**Computed work function and mean nearest-neighbour distance of films with (100) faces**

We calculated work function and mean nearest-neighbour distance for 10 films with (100) faces. The method was PBEsol, and the program was GPAW 26.7.0.

| crystal | crystal structure | film | work function (eV) | mean nearest-neighbour distance (Å) |
|---|---|---|---|---|
| TiCoSiGe(100) | Pmn2_1 | 3.8 Å | 4.7 | 2.35 |
| Nb2AsP(100) | Pmm2 | 8.4 Å | 4.7 | 2.50 |
| ZrVP(100) | Pnma | 9.8 Å | 4.6 | 2.48 |
| WMoSi4(100) | C2/m | 7.8 Å | 4.5 | 2.54 |
| Al2InAg3(100) | – | 7 Å, Al at the surface | 4.5 | 2.82 |
| GaSb(100) | I-4m2 | 10.9 Å | 4.4 | 2.83 |
| ZrGa3(100) | I4/mmm | 9.7 Å | 4.3 | 2.73 |
| TiSi(100) | Cmmm | 10.8 Å | 3.9 | 2.61 |
| Li2CdAg(100) | F-43m | 4.6 Å | 3.5 | 2.78 |
| CaGa(100) | Cmcm | 5.9 Å | 3.0 | 2.84 |

Sorting by the work function roughly sorts the crystals by the mean nearest-neighbour distance in reverse. Al2InAg3(100) and TiSi(100) go against the tendency. The work function is larger for Al2InAg3(100), at 4.5 eV against 3.9 eV. Its mean nearest-neighbour distance is still larger, at 2.82 Å against 2.61 Å. GaSb(100) and Li2CdAg(100) are another exception. GaSb(100) has the larger work function, at 4.4 eV against 3.5 eV. Yet its mean nearest-neighbour distance is larger, at 2.83 Å against 2.78 Å.